## Calculated band gap and Poisson's ratio for crystals of space group I-42m

I calculated the band gap and Poisson's ratio of 8 crystals of space group I-42m with PBEsol. The program used was VASP 6.6.1. The results are collected in the table.

| crystal | band gap (eV) | Poisson's ratio |
|---|---|---|
| K2AlInTe4 | 1.223 | 0.245 |
| Al4CSN2 | 0.760 | 0.256 |
| ZnAl2SiAs4 | 1.196 | 0.264 |
| SrLi2GeS4 | 1.991 | 0.267 |
| In4BiP3 | 0.000 | 0.299 |
| Mg4TeSe2S | 2.359 | 0.358 |
| Pt4Te3S | 0.000 | 0.424 |
| Sc2CuAgS4 | 1.378 | 0.435 |

I could not find a clear trend between the Poisson's ratio and the band gap in this table. The band gaps here come from PBEsol. Such band gaps are usually smaller than the measured ones.